Here we compare 11 crystals of space group P4/mmm that contain copper. For each one the table gives the elastic constant C11 and elastic constant C13. The values come from SevenNet-0 calculations in SevenNet 0.13.0.

| crystal | C11 (GPa) | C13 (GPa) |
|---|---|---|
| CaCuS2 | 139.17 | 14.8 |
| CaCuSe2 | 106.80 | 23.0 |
| CaCuO2 | 268.28 | 30.1 |
| Al4CuRu | 130.30 | 100.9 |
| Ti2CoCu | 124.10 | 115.4 |
| TaAl5CuMo | 150.72 | 117.9 |
| NiCu2Ag | 176.73 | 122.0 |
| Al5CuWMo | 152.89 | 133.7 |
| Ni2Cu2N | 328.54 | 154.3 |
| CoCuW2 | 407.72 | 193.7 |
| Al2CoCuRu2 | 235.35 | 203.7 |

As a rule, a higher elastic constant C11 comes with a higher elastic constant C13. The rule is a tendency, not a law. An exception is CaCuO2 against TaAl5CuMo: CaCuO2 has the higher elastic constant C11 of the two (268.28 GPa against 150.72 GPa), yet its elastic constant C13 of 30.1 GPa is lower than that of TaAl5CuMo (117.9 GPa). CaCuS2 and Ti2CoCu also break the trend. CaCuS2 has the higher elastic constant C11, 139.17 GPa against 124.10 GPa. Yet its elastic constant C13 is lower than that of Ti2CoCu, 14.8 GPa against 115.4 GPa. The mean elastic constant C13 is 22.6 GPa for the 3 crystals that contain calcium and 142.7 GPa for all others. Follow one element down its group: CaCuO2 30.1 GPa, CaCuS2 14.8 GPa, CaCuSe2 23.0 GPa. The elastic constant C13 does not change in one direction. The elastic constant C13 ranges from 14.8 GPa for CaCuS2 to 203.7 GPa for Al2CoCuRu2.